# Calculated minimum direct gaps for crystals of two elements

Below are the minimum direct gaps of 10 crystals of two elements. They were calculated with GPAW 26.7.0, using LDA. The geometries had been relaxed with a different method, r2SCAN+D3(BJ), prior to these calculations. Unlike the other columns, the mean atomic mass was obtained from the formula alone.

```
crystal  structure  minimum direct gap (eV)  mean atomic mass (u)
Bi2S3         Pnnm                      0.4                 102.8
HgTe        P3_221                      0.7                 164.1
ZnTe          R-3m                      0.8                  96.5
HgSe        P3_221                      0.8                 139.8
HfS3        P2_1/m                      1.0                  68.7
HgS         P3_221                      1.3                 116.3
GaS          P-6m2                      1.5                  50.9
BSe           R-3m                      2.9                  44.9
Sb2O3        Fd-3m                      3.2                  58.3
PF5       P6_3/mmc                      7.3                  21.0
```

PF5 had the largest minimum direct gap in the table (7.3 eV), and Bi2S3 had the smallest minimum direct gap (0.4 eV). Mean atomic mass and minimum direct gap tended to move in opposite directions: where the mean atomic mass was higher, the minimum direct gap was mostly smaller. Against this tendency, the minimum direct gap of HgSe (0.8 eV) was larger than that of Bi2S3 (0.4 eV), even though its mean atomic mass was higher (139.8 u against 102.8 u). A further case was recorded for HgS and ZnTe: although the mean atomic mass of HgS (116.3 u) was higher than that of ZnTe (96.5 u), the minimum direct gap of HgS (1.3 eV) was larger than that of ZnTe (0.8 eV).